## Maximum atomic spin moment and maximum gap near the Fermi level of point defects in crystals that contain silicon

For this table I ran CP2K with PBE on 6 point defects in crystals that contain silicon and took their maximum atomic spin moment and maximum gap near the Fermi level from the output. The crystal structures I started from were relaxed with PBEsol.

```
crystal    crystal structure                                     defect  max. spin moment of an atom (μB)  max. gap near the Fermi level (eV)
SiO2                  P3_221                                   16.7% Ga                              0.23                               5.200
Si2GeN4                   Pm                  C-doped, cell of 28 atoms                              0.87                               2.647
SiGeO4                C222_1                  V-doped, cell of 24 atoms                              1.00                               2.920
Si5GeN8                   Pm  N vacancy (site 1 of 8), cell of 27 atoms                              0.61                               1.375
LuScSi2O7                 C2                 Cl-doped, cell of 33 atoms                              0.51                               3.896
Si2GeO6                   C2                 Ga-doped, cell of 36 atoms                              0.16                               4.573
```

As far as I can see, maximum gap near the Fermi level tends to drop as maximum atomic spin moment rises in this set. An exception I noticed is V-doped SiGeO4: its maximum atomic spin moment of 1.00 μB is above the 0.61 μB of the N vacancy in Si5GeN8, but its maximum gap near the Fermi level, 2.920 eV, is larger than the 1.375 eV I get for the N vacancy in Si5GeN8. Of all the crystals here, SiO2 with 16.7% Ga has the largest maximum gap near the Fermi level, 5.200 eV, and the N vacancy in Si5GeN8 the smallest maximum gap near the Fermi level, 1.375 eV.